# Crystals of space group C2/m and their calculated minimum optical phonon frequency and mean nearest-neighbour distance

The minimum optical phonon frequency and mean nearest-neighbour distance of 9 crystals of space group C2/m were calculated with PET-OMAD-S, using UPET, and are collected in the table.

| crystal | min. optical phonon at Γ (cm⁻¹) | mean nearest-neighbour distance (Å) |
|---|---|---|
| Pd2Pt3 | 95.1 | 2.7325 |
| AlCuAg | 75.9 | 2.6348 |
| MgCuS2 | 107.8 | 2.3561 |
| TaSb2 | 99.6 | 2.8385 |
| TaWSi2Ge2 | 133.1 | 2.6790 |
| NbW6 | 90.6 | 2.7242 |
| CaLaAg4Ge4 | 53.4 | 2.6657 |
| Zr2Ti3N5 | 148.5 | 2.1267 |
| Ta2NbW2C5 | 25.4 | 2.1682 |

With 148.5 cm⁻¹, Zr2Ti3N5 shows the highest minimum optical phonon frequency of the crystals listed, whereas Ta2NbW2C5 shows the lowest minimum optical phonon frequency, 25.4 cm⁻¹. In this set, minimum optical phonon frequency and mean nearest-neighbour distance do not appear to be related in any clear way.